The values in the table are the mean nearest-neighbour distance, Fermi velocity and minimum optical phonon frequency of 8 crystals of two elements, each calculated with PBE in VASP 6.6.1.

```
crystal  structure  mean nearest-neighbour distance (Å)  mean Fermi velocity (×10⁵ m/s)  min. optical phonon at Γ (cm⁻¹)
AlW        WC type                                2.768                             6.2                            178.5
HfH2        I4/mmm                                2.048                             4.8                           1033.0
MnAl        P4/mmm                                2.615                             4.6                            282.6
HfGe         P-3m1                                2.634                             4.3                             86.2
YB2         P6/mmm                                2.171                             6.0                            346.9
Nb2Mn        P-3m1                                2.677                             4.7                            194.7
Co2Rh    CdI2 type                                2.506                             3.2                            103.7
TiH2      fluorite                                1.915                             1.9                           1108.4
```

The minimum optical phonon frequency and the mean nearest-neighbour distance tended to move in opposite directions in this table. A counterexample came from AlW and HfGe: with 178.5 cm⁻¹ the minimum optical phonon frequency of AlW was higher than the 86.2 cm⁻¹ of HfGe, but its mean nearest-neighbour distance of 2.768 Å was larger than 2.634 Å.